## A table of calculated Debye temperature and Poisson's ratio for crystals that contain selenium

The table lists the Debye temperature and Poisson's ratio of 8 crystals that contain selenium, calculated with MACE-MPA-0+D3(BJ) in MACE 0.3.16. The column for mean atomic mass followed from the composition alone and did not depend on the calculations.

```
crystal	structure	elastic Debye temperature (K)	Poisson's ratio	mean atomic mass (u)
HgSe	wurtzite	120.77	0.3984	139.8
Hg3SeS2	P3m1	136.11	0.3983	124.1
Zn2Cd4SeS5	P3m1	204.85	0.3841	68.3
Cd4Hg4Te6SeS	Pmm2	141.24	0.3641	133.0
In3Sb3Te4SeS4	Cm	156.61	0.3371	95.2
CuAgSe	Cmcm	188.17	0.3326	83.5
In3Sb3Te5SeS3	Cm	161.60	0.3150	101.5
Y2Se2O	Pnma	283.01	0.3034	70.4
```

Crystals with a higher Poisson's ratio mostly showed a lower Debye temperature. The tendency did not hold for Zn2Cd4SeS5 compared with In3Sb3Te4SeS4: with a higher Poisson's ratio (0.3841 against 0.3371), Zn2Cd4SeS5 had a higher Debye temperature, 204.85 K against 156.61 K. The extremes of the Poisson's ratio were 0.3984 for HgSe and 0.3034 for Y2Se2O.